### Formation energies for a set of crystals that contain tungsten

The table below lists the formation energies of 13 crystals that contain tungsten, calculated with PBEsol in VASP 6.6.1. Unlike the other columns, the mean atomic mass is taken from the formula rather than from the calculations.

| crystal | structure | formation energy (eV/atom) | mean atomic mass (u) |
|---|---|---|---|
| HfIn2WO7 | Cm | −2.09 | 64.00 |
| WGeO4 | Cmmm | −1.82 | 53.41 |
| TiWN | I4_1md | −0.91 | 81.90 |
| HfW3N4 | C2/m | −0.72 | 98.25 |
| BaW2Se6 | C2/m | −0.61 | 108.76 |
| VW3CN3 | P3m1 | −0.51 | 82.06 |
| NbW2Si6 | C222 | −0.48 | 69.90 |
| Ti5W3Si6Ge2 | Pmm2 | −0.38 | 69.04 |
| CrRh10W | Cm | −0.11 | 105.41 |
| TaNb2W3 | C2/m | −0.07 | 153.05 |
| CoW | P4/mmm | 0.02 | 121.39 |
| MnW3 | R-3m | 0.11 | 151.61 |
| WC | P3m1 | 0.54 | 97.93 |

Where a crystal has a higher formation energy than another, its mean atomic mass is in most cases higher as well. Exceptions exist, such as Ti5W3Si6Ge2 compared with HfW3N4. The formation energy of Ti5W3Si6Ge2 (−0.38 eV/atom) is higher than that of HfW3N4 (−0.72 eV/atom), but its mean atomic mass (69.04 u) is lower than 98.25 u.